### Overview of crystals of space group Imma with calculated density and mean nearest-neighbour distance

We calculate the density and mean nearest-neighbour distance of 10 crystals of space group Imma with PBEsol, using VASP 6.6.1, and collect the values in the table below. Unlike the other columns, the mean atomic mass requires no calculation beyond the formula.

| crystal | mean atomic mass (u) | density (g/cm³) | mean nearest-neighbour distance (Å) |
|---|---|---|---|
| HfAl | 103 | 9.2 | 2.84 |
| MgZnPt | 95 | 9.9 | 2.65 |
| Sn2C | 83 | 6.8 | 2.08 |
| Sr2ZrHfP4 | 71 | 5.4 | 2.71 |
| ZrCrAgS4 | 54 | 4.6 | 2.43 |
| BaHfGe2O7 | 52 | 7.4 | 1.98 |
| BaLiCuO2 | 48 | 5.0 | 1.97 |
| FeCoB2 | 34 | 7.4 | 1.95 |
| MgZnO2 | 30 | 5.3 | 2.11 |
| MgAl2O4 | 20 | 3.6 | 1.85 |

HfAl has the largest mean nearest-neighbour distance in the table, at 2.84 Å, and MgAl2O4 the smallest, at 1.85 Å. In general, the mean nearest-neighbour distance rises with the mean atomic mass, although not in every case. The tendency does not hold between Sn2C and ZrCrAgS4: the mean atomic mass is 83 u for Sn2C and 54 u for ZrCrAgS4, but the mean nearest-neighbour distance is 2.08 Å for Sn2C and 2.43 Å for ZrCrAgS4, so Sn2C has the smaller mean nearest-neighbour distance.